## Computed effective hole mass and band gap of crystals of three elements

8 crystals of three elements, each with its effective hole mass and band gap. The numbers come from my RPBE calculations in SIESTA. The structures were relaxed beforehand with PBEsol.

| crystal | structure | hole mass (mₑ) | band gap (eV) |
|---|---|---|---|
| Al2SbAs | Ima2 | 0.225 | 0.7 |
| Al5In2As7 | I-4m2 | 0.209 | 1.4 |
| Al2AsP | Pm | 0.296 | 1.4 |
| ScNbO4 | P-4m2 | 1.283 | 1.8 |
| SrSnO3 | Pnma | 2.041 | 2.0 |
| LaLuO3 | P-3m1 | 3.836 | 3.2 |
| Zr3Hf2O10 | R-3m | 0.714 | 3.5 |
| Sc3InO6 | Cm | 3.073 | 3.6 |

Crystals with a larger effective hole mass mostly have a larger band gap too. SrSnO3 and Zr3Hf2O10 go against this. SrSnO3 has the larger effective hole mass (2.041 mₑ against 0.714 mₑ), yet its band gap is smaller: 2.0 eV against 3.5 eV. Crystals that contain oxygen (5 of them) show a mean band gap of 2.8 eV. The others show 1.2 eV. The band gap is largest for Sc3InO6, with 3.6 eV, and smallest for Al2SbAs, with 0.7 eV.